Maximum shift of a host atom, outward shift of the neighbours and defect formation energy computed for point defects in crystals that contain aluminium

Calculated quantities: maximum shift of a host atom, outward shift of the neighbours and defect formation energy. Set: 15 point defects in crystals that contain aluminium. Method: PBEsol. Program: GPAW 26.7.0.

| crystal | crystal structure | defect | max. shift of a host atom (Å) | mean outward shift of neighbours (Å) | defect formation energy (eV) |
|---|---|---|---|---|---|
| Al2Ga | C2/m | Ga-on-Al antisite (next to 6 Al and 6 Ga), cell of 36 atoms | 0.02 | 0.012 | 0.04 |
| NbAl10Mo | R-3 | Mo-on-Nb antisite, cell of 48 atoms | 0.02 | -0.017 | 0.07 |
| AlIr3 | Cu3Au type | Al-on-Ir antisite, cell of 32 atoms | 0.08 | 0.006 | 0.30 |
| Al4AsP3 | P-43m | As-on-P antisite, cell of 32 atoms | 0.06 | 0.063 | 0.31 |
| GaAlP2 | P-4m2 | Ga-on-Al antisite, cell of 32 atoms | 0.01 | 0.009 | 0.39 |
| Al3Cu | P-3m1 | Cu vacancy, cell of 35 atoms | 0.08 | -0.003 | 0.76 |
| Al10WMo | P312 | W-on-Al antisite (site 2 of 5), cell of 36 atoms | 0.05 | 0.003 | 0.95 |
| ZrVAl6 | P4/mmm | Zr vacancy, cell of 31 atoms | 0.10 | -0.070 | 1.91 |
| LaAlSi | I4_1md | La-on-Al antisite, cell of 30 atoms | 0.26 | 0.169 | 2.45 |
| AlGa7As8 | Pm | As vacancy (site 6 of 6), cell of 31 atoms | 0.72 | -0.231 | 3.16 |
| Al5InAs6 | Cm | As vacancy (site 6 of 6), cell of 23 atoms | 0.95 | -0.092 | 3.52 |
| Al2SeS | – | Al-on-Se antisite, sheet, cell of 36 atoms | 0.44 | 0.401 | 3.92 |
| SrAlGeH | P3m1 | Sr vacancy, cell of 35 atoms | 0.15 | -0.021 | 4.43 |
| Al4C3 | R-3m | Al-on-C antisite (6-fold site), −1.5% biaxial strain in the (0001) plane, cell of 28 atoms | 0.30 | 0.229 | 5.51 |
| K2AlF5 | P4/mmm | K vacancy, cell of 31 atoms | 0.23 | 0.090 | 6.58 |

Crystals with a larger maximum shift of a host atom mostly have a higher defect formation energy as well. Compare the As vacancy in AlGa7As8 (maximum shift of a host atom 0.72 Å, defect formation energy 3.16 eV) with the K vacancy in K2AlF5 (maximum shift of a host atom 0.23 Å, defect formation energy 6.58 eV). Here the crystal with the larger maximum shift of a host atom has the lower defect formation energy.

The energies listed are those of neutral defects, where atoms are exchanged with the pure elements.